Point defects in crystals that contain tin compared by gap between filled and empty levels and maximum atomic spin moment

The table lists gap between filled and empty levels and maximum atomic spin moment for 7 point defects in crystals that contain tin. All values were calculated with LDA in VASP 6.6.1. The structures were relaxed beforehand with PBE.

```
crystal    crystal structure                                      defect  gap between filled and empty levels (eV)  max. spin moment of an atom (μB)
TiSi2SnO8               Immm                   B-doped, cell of 36 atoms                                     0.032                               0.5
SnO2                P4_2/mnm            F interstitial, cell of 25 atoms                                     0.353                               0.3
Ge5SnN8                   Pm  Ge vacancy (site 1 of 5), cell of 27 atoms                                     0.000                               0.7
Mg2SnO4                 Imma                  In-doped, cell of 28 atoms                                     0.000                               0.2
SnSe2                  I-42d                  As-doped, cell of 30 atoms                                     0.265                               0.3
HfSn3O8                 P2/m                                     6.25% N                                     0.522                               0.6
GeSnO4                Pmn2_1                Ge vacancy, cell of 23 atoms                                     0.000                               0.6
```

No clear link between gap between filled and empty levels and maximum atomic spin moment appears here.